This table gives calculated elastic constant C13, volume per atom and band gap for 7 crystals of space group I-4m2. The method is LDA, and the calculations were done in ABINIT 10.8.3.

```
crystal	C13 (GPa)	volume per atom (Å³)	band gap (eV)
Al2InAsP2	60.3	22.2	1.383
Al2BAsP2	70.4	17.5	0.531
ScAl2N3	156.3	11.3	2.356
Al3SbAs2	51.0	24.2	1.075
In3As2P	50.4	26.4	0.000
Al2GaAsP2	62.5	20.6	1.364
Al3As2P	60.1	21.5	1.313
```

At one end of the elastic constant C13 column stands ScAl2N3 with 156.3 GPa. At the other end stands In3As2P with 50.4 GPa. Crystals with a higher elastic constant C13 tend to have a smaller volume per atom. Compare Al2InAsP2 with Al3As2P. With 60.3 GPa against 60.1 GPa, Al2InAsP2 has the higher elastic constant C13. Its volume per atom, however, is larger, at 22.2 Å³ against 21.5 Å³.